## Minimum optical phonon frequency and lattice parameter a of crystals of space group Pmmn

This page collects calculated values of minimum optical phonon frequency and lattice parameter a for 11 crystals of space group Pmmn. All calculations were carried out in VASP with PBE+D3(BJ).

| crystal | min. optical phonon at Γ (cm⁻¹) | a (Å) |
|---|---|---|
| ZrIN | 40 | 3.734 |
| InBrO | 50 | 3.661 |
| ZrBrN | 54 | 3.603 |
| HfBrN | 57 | 3.553 |
| V2O5 | 68 | 3.551 |
| GaSBr | 13 | 3.542 |
| TiPBr | 75 | 3.504 |
| AlIO | 50 | 3.503 |
| TiBrN | 69 | 3.347 |
| AlClO | 121 | 3.149 |
| AlOF | 218 | 2.863 |

The minimum optical phonon frequencies and lattice parameters a broadly run against each other: where the minimum optical phonon frequency is higher, the lattice parameter a is mostly smaller. ZrBrN and GaSBr run counter to this tendency. ZrBrN has the higher minimum optical phonon frequency of the two, 54 cm⁻¹ against 13 cm⁻¹, but a larger lattice parameter a, 3.603 Å against 3.542 Å. A second departure is seen for V2O5 relative to AlIO: the minimum optical phonon frequency of V2O5 is higher, 68 cm⁻¹ versus 50 cm⁻¹, whereas its lattice parameter a is larger, 3.551 Å versus 3.503 Å. Going down the group, the minimum optical phonon frequency rises at some steps and falls at others (TiBrN 69 cm⁻¹, ZrBrN 54 cm⁻¹, HfBrN 57 cm⁻¹).